### Crystals that contain scandium compared by Debye temperature, Young's modulus and elastic constant C12

For this exercise we calculated the Debye temperature, Young's modulus and elastic constant C12 of 14 crystals that contain scandium with PET-OMat-S, using UPET, and collected the results in the table.

```
crystal      structure  elastic Debye temperature (K)  Young's modulus (GPa)  C12 (GPa)
Sc3HfRu8           R3m                            304                 137.87      165.2
ScAlO3             R3c                            760                 246.94      163.8
ScInPd2        Heusler                            247                  87.97      109.1
ScFeBi2O6           R3                            353                 125.58      105.0
Sc4AlGa3N8        P3m1                            552                 167.64       99.9
ScAlCdCu         F-43m                            307                  88.62       70.0
Sc4InN5         I4/mmm                            726                 314.40       69.3
Sc2SeS            R-3m                            390                 110.54       56.7
ScVAs2            R-3m                            353                 113.24       55.6
ScCd2         I4_1/amd                            198                  50.48       51.5
ScZn2CuSe4       I-42m                            224                  48.36       47.9
ScGa3       Cu3Au type                            308                  90.35       45.5
ScAlP2             R3m                            312                  46.24       45.5
ScSb         rock salt                            273                  81.67       23.4
```

Crystals with a higher Young's modulus mostly have a higher Debye temperature as well, although this is a tendency rather than a strict rule. Compare ScInPd2 with ScAlP2. Although ScInPd2 has the higher Young's modulus of the two (87.97 GPa against 46.24 GPa), its Debye temperature of 247 K is lower than the 312 K of ScAlP2.